Listed here are 10 point defects in crystals that contain silicon together with their distance to the site's neighbours and change in volume per atom. The values were computed with PET-MAD-S 1.6 in UPET 0.3.1.

| crystal | crystal structure | defect | mean distance to neighbours (Å) | change in volume (%) |
|---|---|---|---|---|
| Pt2SiGe | Pm | Sb-doped, cell of 32 atoms | 2.799 | 1.636 |
| Si5Ge6Pb | P3m1 | 6.67% Bi | 2.729 | 2.740 |
| ZrTiSi2 | Pmc2_1 | 25% Hf | 2.712 | −0.642 |
| TiSi2 | P6_222 | Nb-doped, cell of 27 atoms | 2.680 | 0.512 |
| PtSi | Pnma | 12.5% Pd, −2% biaxial strain in the (001) plane | 2.649 | 0.006 |
| SiGe2Pb | Pmm2 | 12.5% P | 2.602 | 0.262 |
| Cs2SiSe4 | C2/m | Ga-doped, cell of 28 atoms | 2.415 | 0.016 |
| SiGe | Cc | 16.7% P | 2.387 | −0.251 |
| Cd4SiSnO8 | F-43m | 12.5% In | 2.206 | −0.546 |
| Si9Ge | Cm | 11.1% B | 2.084 | −8.325 |

Of all entries, Si5Ge6Pb with 6.67% Bi has the largest change in volume per atom (2.740 %) and Si9Ge with 11.1% B the smallest (−8.325 %). The data show that a larger distance to the site's neighbours is usually found alongside a larger change in volume per atom. One departure from this concerns Ga-doped Cs2SiSe4 and ZrTiSi2 with 25% Hf. Although the change in volume per atom of Ga-doped Cs2SiSe4 is larger, at 0.016 % against −0.642 %, its distance to the site's neighbours is smaller, at 2.415 Å against 2.712 Å.